Calculated effective electron mass and density for crystals of space group Pm

This table reports the effective electron mass and density of 12 crystals of space group Pm, calculated with PBEsol using VASP. As for the mean atomic mass, it is fixed by the formula and does not depend on the calculations.

| crystal | electron mass (mₑ) | density (g/cm³) | mean atomic mass (u) |
|---|---|---|---|
| BaSn2PbO6 | 0.220 | 8.06 | 67.79 |
| Zn2Pb6Se5S3 | 0.296 | 7.31 | 116.56 |
| Sc2AlGa3N6 | 0.245 | 5.73 | 34.18 |
| Y2Sc3Al2InN8 | 0.330 | 5.40 | 37.09 |
| YAl3Ga3InN8 | 0.224 | 5.15 | 37.87 |
| Al2In2SbAsP2 | 0.084 | 4.40 | 67.78 |
| Si3Ge3N8 | 0.376 | 4.32 | 29.59 |
| Mg3ZnTe2SeS | 0.190 | 3.83 | 63.07 |
| Al7InSb3As2P3 | 0.290 | 3.82 | 56.98 |
| NaLi3ScNbN4 | 0.464 | 3.55 | 23.77 |
| Li4MgZnSiGeO8 | 0.444 | 3.43 | 21.63 |
| Mg3Al2Si3N8 | 0.374 | 3.17 | 20.20 |

Across the table, the density ranges from 3.17 g/cm³ for Mg3Al2Si3N8 to 8.06 g/cm³ for BaSn2PbO6. Crystals with a higher density tend to have a higher mean atomic mass as well. This does not hold for Sc2AlGa3N6 compared with Mg3ZnTe2SeS. With a higher density, 5.73 g/cm³ versus 3.83 g/cm³, Sc2AlGa3N6 nonetheless has a lower mean atomic mass, 34.18 u versus 63.07 u. Because density equals the mean atomic mass divided by the volume per atom, Mg3ZnTe2SeS can be less dense than Sc2AlGa3N6 while having heavier atoms. Each atom of Mg3ZnTe2SeS occupies 27.365 Å³ against 9.898 Å³, and this accounts for the difference. Another exception concerns Y2Sc3Al2InN8 and Al2In2SbAsP2: Y2Sc3Al2InN8 has the higher density of the two (5.40 g/cm³ versus 4.40 g/cm³), yet its mean atomic mass (37.09 u) is lower than that of Al2In2SbAsP2 (67.78 u). The lower density of Al2In2SbAsP2 compared with Y2Sc3Al2InN8 comes from the volume per atom, which is 25.607 Å³ against 11.415 Å³. This larger volume more than makes up for the heavier atoms of Al2In2SbAsP2. On average, crystals that contain magnesium (3 of them) show a density of 3.48 g/cm³, and the others one of 5.30 g/cm³.